## Computed minimum direct gap and electron affinity for films with (100) faces

What follows is a set of 9 films with (100) faces, with the minimum direct gap and electron affinity of each worked out by calculation with WC in SIESTA. The structures used here come from an earlier relaxation with r2SCAN, a different method from the one used for the values.

```
crystal          crystal structure    film  minimum direct gap (eV)  electron affinity (eV)
CsAuBr3(100)                I4/mmm   3.8 Å                      0.3                    5.20
Sr2GaSbO6(100)                I4/m   8.3 Å                      1.1                    4.70
AlIn2SbAs2(100)               Imm2   6.4 Å                      0.6                    4.52
Cd6TeS5(100)                    C2  18.9 Å                      1.2                    4.36
GaIn4As5(100)                  I-4   9.5 Å                      0.9                    3.69
Mg4ZnO5(100)                  C2/m   4.3 Å                      0.6                    3.62
Ga5As3P2(100)                 Imm2   3.9 Å                      1.8                    3.53
MgCd2S3(100)                Pmn2_1   4.1 Å                      2.8                    3.50
In3As2P(100)                  Imm2   4.3 Å                      1.8                    3.46
```

A larger electron affinity tends to go with a smaller minimum direct gap in this table. One pair that breaks the pattern is Sr2GaSbO6(100) and Mg4ZnO5(100). Although Sr2GaSbO6(100) has a larger electron affinity (4.70 eV, compared with 3.62 eV for Mg4ZnO5(100)), its minimum direct gap is larger (1.1 eV, compared with 0.6 eV). No crystal in the table has a minimum direct gap above that of MgCd2S3(100), which comes to 2.8 eV, and none falls below that of CsAuBr3(100), at 0.3 eV.